I calculated the defect formation energy, maximum shift of a host atom and outward shift of the neighbours of 9 point defects in crystals that contain zirconium with PET-OMat-S, using UPET, and put the results in the table below.

```
crystal     crystal structure                                                                 defect  defect formation energy (eV)  max. shift of a host atom (Å)  mean outward shift of neighbours (Å)
ZrHfTi2Si8               C222             Si vacancy (next to 2 Hf, 9 Si and 3 Ti), cell of 35 atoms                           1.9                          0.191                                   0.0
ZrHfC2                 P4/nmm                                    Zr-on-Hf antisite, cell of 32 atoms                           0.2                          0.016                                   0.0
ZrTaCu                   I4mm                                    Ta-on-Zr antisite, cell of 27 atoms                           0.3                          0.092                                   0.0
Zr3Hf                   P-6m2                                    Zr-on-Hf antisite, cell of 36 atoms                           0.0                          0.011                                   0.0
Zr2CuSb3                P-4m2                             Sb vacancy (8-fold site), cell of 23 atoms                           2.7                          0.089                                   0.0
Zr4AlGaC2               P-6m2                                           Ga vacancy, cell of 31 atoms                           2.3                          0.118                                   0.0
ZrHfSi2O8               I-4m2                             Si vacancy (site 1 of 2), cell of 35 atoms                          14.6                          0.118                                   0.1
ZrHfN2                 P4/mmm  Hf vacancy, −0.8% biaxial strain in the (001) plane, cell of 31 atoms                           2.3                          0.103                                   0.1
ZrZnNi4                 F-43m                                    Zn-on-Ni antisite, cell of 24 atoms                           0.2                          0.070                                   0.0
```

The Si vacancy in ZrHfSi2O8 has the highest defect formation energy in the table at 14.6 eV, and the Zr-on-Hf antisite in Zr3Hf has the lowest defect formation energy at 0.0 eV. As a rough trend, the entries with a larger maximum shift of a host atom also have a higher defect formation energy. One case that doesn't fit is the Si vacancy in ZrHfTi2Si8 compared with the Sb vacancy in Zr2CuSb3. The maximum shift of a host atom of the Si vacancy in ZrHfTi2Si8 is 0.191 Å and that of the Sb vacancy in Zr2CuSb3 is 0.089 Å, but the defect formation energy of the Si vacancy in ZrHfTi2Si8 (1.9 eV) is lower than the 2.7 eV of the Sb vacancy in Zr2CuSb3. The defect energies are for neutral defects, with atoms exchanged with the pure elements.